## Crystals that contain vanadium: formation energy and mean nearest-neighbour distance

The table lists the formation energy and mean nearest-neighbour distance of 9 crystals that contain vanadium, calculated with r2SCAN in VASP.

| crystal | formation energy (eV/atom) | mean nearest-neighbour distance (Å) |
|---|---|---|
| VPdPt (Pmmm) | −0.458 | 2.682 |
| V3Sn (P6_3/mmc) | −0.062 | 2.599 |
| HfTi2VSi4 (Pmm2) | −0.440 | 2.558 |
| VCu3S4 (P-43m) | −0.731 | 2.236 |
| NbVC2 (Fd-3m) | −0.604 | 2.142 |
| V2SiS2N2 (P-6m2) | −0.986 | 2.073 |
| Ta2Nb2V3N7 (C2/m) | −1.145 | 2.059 |
| VAlO3 (cubic perovskite) | −2.221 | 1.946 |
| Ta3VO10 (Pm) | −2.931 | 1.848 |

The formation energy ranges from −2.931 eV/atom for Ta3VO10 to −0.062 eV/atom for V3Sn. The table shows a tendency for the mean nearest-neighbour distance to increase with the formation energy. Compare V3Sn with VPdPt: V3Sn has the higher formation energy (−0.062 eV/atom versus −0.458 eV/atom) but the smaller mean nearest-neighbour distance (2.599 Å versus 2.682 Å).